Calculated values (PBEsol, VASP) of the distance to the site's neighbours and change in volume per atom are tabulated for 10 point defects in crystals that contain indium.

```json
[
  {"crystal": "Y3Sc2InN6", "crystal structure": "Pmm2", "defect": "8.33% O", "mean distance to neighbours (Å)": 2.39, "change in volume (%)": -0.56},
  {"crystal": "ScInN2", "crystal structure": "P3m1", "defect": "11.1% Ti", "mean distance to neighbours (Å)": 1.94, "change in volume (%)": -1.24},
  {"crystal": "GaInAs2", "crystal structure": "R3m", "defect": "25% Zn, −1% biaxial strain in the (0001) plane", "mean distance to neighbours (Å)": 2.44, "change in volume (%)": -1.78},
  {"crystal": "Al3Ga2In3N8", "crystal structure": "Pm", "defect": "6.25% C", "mean distance to neighbours (Å)": 2.01, "change in volume (%)": 0.93},
  {"crystal": "Mg10InAs", "crystal structure": "Amm2", "defect": "5% Cd", "mean distance to neighbours (Å)": 3.12, "change in volume (%)": -0.61},
  {"crystal": "GaIn5As5P", "crystal structure": "P3m1", "defect": "S-doped, cell of 36 atoms", "mean distance to neighbours (Å)": 2.63, "change in volume (%)": 0.19},
  {"crystal": "Ba2LiInO4", "crystal structure": "P4/mmm", "defect": "12.5% La", "mean distance to neighbours (Å)": 2.62, "change in volume (%)": -0.56},
  {"crystal": "Al3InB2N6", "crystal structure": "P1", "defect": "16.7% O", "mean distance to neighbours (Å)": 1.62, "change in volume (%)": 1.51},
  {"crystal": "In4As3P", "crystal structure": "Amm2", "defect": "8.33% Sn", "mean distance to neighbours (Å)": 2.75, "change in volume (%)": 1.40},
  {"crystal": "In2Cu3Pd3", "crystal structure": "Pmm2", "defect": "16.7% Au", "mean distance to neighbours (Å)": 2.74, "change in volume (%)": 2.39}
]
```

Sorting by the distance to the site's neighbours gives no clear ordering of the change in volume per atom. Split by whether they contain nitrogen, the crystals give mean distances to the site's neighbours of 1.99 Å (4 crystals) and 2.72 Å (the rest).